Computed formation energy and lattice parameter a of crystals of space group Pm-3m that contain sulfur

For 11 crystals of space group Pm-3m that contain sulfur, the table reports formation energy and lattice parameter a. All entries come from SevenNet-l3i5 calculations run in SevenNet.

| crystal | formation energy (eV/atom) | a (Å) |
|---|---|---|
| Pt4SeS3 | 0.12 | 5.1536 |
| Pt4Se3S | 0.06 | 5.2536 |
| Zn3PbS4 | −0.37 | 5.3903 |
| ZnPb3S4 | −0.42 | 5.8437 |
| Sn3PbS4 | −0.44 | 5.8824 |
| SnPb3S4 | −0.51 | 5.9667 |
| MgZn3S4 | −0.73 | 5.1513 |
| Mg3ZnS4 | −1.19 | 5.2073 |
| ScZr3S4 | −1.49 | 5.2420 |
| Y3ScS4 | −1.96 | 5.4685 |
| Mg4SO3 | −2.10 | 4.5076 |

Among all entries, SnPb3S4 shows the largest lattice parameter a (5.9667 Å) and Mg4SO3 the smallest (4.5076 Å). Comparing lattice parameter a with formation energy across the entries reveals no clear pattern. Splitting the table, the 4 crystals that contain lead average 5.7708 Å in lattice parameter a, while the others average 5.1406 Å. For Pt4Se3S and Mg3ZnS4, the lattice parameter a hardly differs (5.2536 Å against 5.2073 Å), while the formation energy does (0.06 eV/atom against −1.19 eV/atom).